**Calculated work function and density of states near the Fermi level of films with (100) faces**

The table below lists the work function and density of states near the Fermi level of 16 films with (100) faces, all calculated with PBEsol in CP2K. The calculations start from structures that had already been relaxed with PBE.

<table>
<tr><th>crystal</th><th>crystal structure</th><th>film</th><th>work function (eV)</th><th>DOS within 0.2 eV of the Fermi level (states/eV per atom)</th></tr>
<tr><td>Hf2CN(100)</td><td>C2/m</td><td>14.6 Å</td><td>3.242</td><td>0.24</td></tr>
<tr><td>ZrSnTe(100)</td><td>P4/nmm</td><td>10.3 Å</td><td>4.340</td><td>0.45</td></tr>
<tr><td>WAs2(100)</td><td>C2/m</td><td>8.0 Å</td><td>4.670</td><td>0.68</td></tr>
<tr><td>Ti3MoN2(100)</td><td>Imm2</td><td>4.2 Å</td><td>3.384</td><td>0.84</td></tr>
<tr><td>TiW2(100)</td><td>Fmmm</td><td>9.5 Å</td><td>4.116</td><td>1.18</td></tr>
<tr><td>CoPtW2P2(100)</td><td>Pmn2_1</td><td>5.9 Å</td><td>5.134</td><td>0.86</td></tr>
<tr><td>CuAg2Sn(100)</td><td>Pmn2_1</td><td>9.5 Å</td><td>4.615</td><td>0.24</td></tr>
<tr><td>LiTiO2(100)</td><td>I4_1/amd</td><td>4.1 Å</td><td>1.964</td><td>0.54</td></tr>
<tr><td>Ni2SiGe(100)</td><td>Pmn2_1</td><td>6.8 Å</td><td>4.738</td><td>0.45</td></tr>
<tr><td>PtIrO4(100)</td><td>P-42_1m</td><td>9.1 Å</td><td>6.808</td><td>0.59</td></tr>
<tr><td>YPd2Sb2(100)</td><td>P4/nmm</td><td>4.5 Å</td><td>4.034</td><td>0.37</td></tr>
<tr><td>TiTaS2(100)</td><td>Imm2</td><td>6.6 Å</td><td>3.876</td><td>1.03</td></tr>
<tr><td>NbW2(100)</td><td>I4/mmm</td><td>6.4 Å</td><td>4.321</td><td>0.92</td></tr>
<tr><td>GaNi2As(100)</td><td>Pmn2_1</td><td>3.5 Å</td><td>4.574</td><td>0.87</td></tr>
<tr><td>In2BiAs(100)</td><td>–</td><td>10 Å, As at the surface</td><td>4.312</td><td>0.29</td></tr>
<tr><td>InBi(100)</td><td>–</td><td>10 Å, Bi at the surface</td><td>4.050</td><td>0.38</td></tr>
</table>

The density of states near the Fermi level and the work function show no clear relation to each other in this table. Among the entries, PtIrO4(100) has the largest work function at 6.808 eV, while LiTiO2(100) has the smallest, at 1.964 eV.